# Calculated band gap and maximum atomic spin moment of films that contain chlorine

For 6 films that contain chlorine, we report the band gap and maximum atomic spin moment as obtained from calculations with PBEsol, run in Quantum ESPRESSO 7.5.

| crystal | crystal structure | film | band gap (eV) | max. spin moment of an atom (μB) |
|---|---|---|---|---|
| CsCrCl3(100) | C2/m | 6.2 Å | 0.210 | 3.31 |
| MnZnCl2F2(100) | Cmmm | 10.2 Å | 0.778 | 3.93 |
| Na2MnCl4(010) | Pbam | 5.9 Å | 1.876 | 4.28 |
| K2MoCl6(111) | Fm-3m | 5.6 Å | 0.000 | 1.28 |
| Cs2TiPCl(11-20) | P-6m2 | 8.5 Å | 0.000 | 0.54 |
| KFeCl3(001) | Pnma | 21.3 Å | 0.000 | 3.42 |

The maximum atomic spin moment is largest for Na2MnCl4(010), with 4.28 μB, and smallest for Cs2TiPCl(11-20), with 0.54 μB. As a rule, though not without exceptions, the crystals whose maximum atomic spin moment is larger are also those whose band gap is larger. One departure from this trend is KFeCl3(001): its maximum atomic spin moment of 3.42 μB is larger than that of CsCrCl3(100) (3.31 μB), yet its band gap, 0.000 eV, is smaller than the 0.210 eV of CsCrCl3(100).